### Crystals of space group I4mm that contain oxygen: computed volume per atom and density

We look at 13 crystals of space group I4mm that contain oxygen in this table. The volume per atom and density were calculated with PET-OMat-S, using UPET. Mean atomic mass comes straight from the chemical formula, not from the calculations.

\begin{tabular}{lrrr}
\hline
crystal & mean atomic mass (u) & volume per atom (Å³) & density (g/cm³) \\
\hline
NbMoO5 & 38.41 & 18.888 & 3.4 \\
TiWO5 & 44.53 & 18.015 & 4.1 \\
ZrWO5 & 50.72 & 20.143 & 4.2 \\
TaVO5 & 44.56 & 17.580 & 4.2 \\
HfMoO5 & 50.63 & 19.373 & 4.3 \\
HfWO5 & 63.19 & 19.795 & 5.3 \\
Ti2GePbO6 & 47.16 & 14.046 & 5.6 \\
SrVInO4 & 45.34 & 13.383 & 5.6 \\
SrCeAlO4 & 45.53 & 12.698 & 6.0 \\
NaLuVO4 & 44.70 & 11.867 & 6.3 \\
SrZnOsO4 & 58.18 & 13.361 & 7.2 \\
SmCuBiO4 & 69.55 & 13.960 & 8.3 \\
ZrHfPb2O6 & 78.01 & 14.728 & 8.8 \\
\hline
\end{tabular}

The highest density belongs to ZrHfPb2O6 (8.8 g/cm³). The lowest density belongs to NbMoO5 (3.4 g/cm³). In most cases a higher density goes with a higher mean atomic mass. NaLuVO4 and ZrWO5 break the pattern. NaLuVO4 has the higher density, at 6.3 g/cm³ against 4.2 g/cm³. Its mean atomic mass, 44.70 u, is lower than the 50.72 u of ZrWO5. The atoms of ZrWO5 are heavier, but ZrWO5 is the less dense of the two. They take up more room: 20.143 Å³ per atom, against 11.867 Å³ for NaLuVO4. Density is mean atomic mass over volume per atom, so the extra room outweighs the extra mass. In the series TiWO5 4.1 g/cm³, ZrWO5 4.2 g/cm³, HfWO5 5.3 g/cm³, one element moves down its group. The density goes up every time.